## Table of density, mean nearest-neighbour distance and formation energy for crystals that contain carbon

I used SevenNet 0.13.0 with SevenNet-0 to calculate the density, mean nearest-neighbour distance and formation energy of 15 crystals that contain carbon. The table collects the results. I did not calculate the mean atomic mass. It follows directly from the formula of each crystal.

```
crystal      structure  mean atomic mass (u)  density (g/cm³)  mean nearest-neighbour distance (Å)  formation energy (eV/atom)
CO2               C2/c                 14.67            3.072                                 1.38                       -0.81
CO2             P6_322                 14.67            2.687                                 1.39                       -0.71
Si6PbC7            R3m                 32.84            4.746                                 1.92                        0.10
SiC          rock salt                 20.05            4.001                                 2.03                        0.46
HfTiC2             R3m                 62.59            7.097                                 2.08                       -0.26
SnGeSiC            R3m                 57.86            5.123                                 2.09                        0.40
Mn6Cd2CN        P4/mmm                 58.05            7.449                                 2.17                       -0.04
Ti2TaC3          P-3m1                 52.12            8.196                                 2.19                       -0.87
Hf2Ti2NbC4N       Imm2                 60.77            8.929                                 2.20                       -1.05
Ti4Fe2CN         P-3m1                 41.15            5.684                                 2.22                       -0.70
Hf2TiC3           Immm                 73.48           10.290                                 2.26                       -0.93
ZrHfC2          P4/mmm                 73.43            9.474                                 2.34                       -0.93
Nb4P3C            Pmmm                 59.57            6.533                                 2.38                       -0.77
K5AuCO             R3m                 52.56            2.421                                 2.67                       -0.02
Gd3ZnC           Pm-3m                109.83            7.600                                 2.67                       -0.33
```

I find that a larger mean nearest-neighbour distance usually goes with a higher mean atomic mass here. I note Ti4Fe2CN and HfTiC2 as one departure from the rule. The mean nearest-neighbour distance of Ti4Fe2CN (2.22 Å) is larger than that of HfTiC2 (2.08 Å), and still its mean atomic mass, 41.15 u, is lower than 62.59 u.

I cannot tell from these calculations whether every crystal listed here can be made. Some are known only on paper.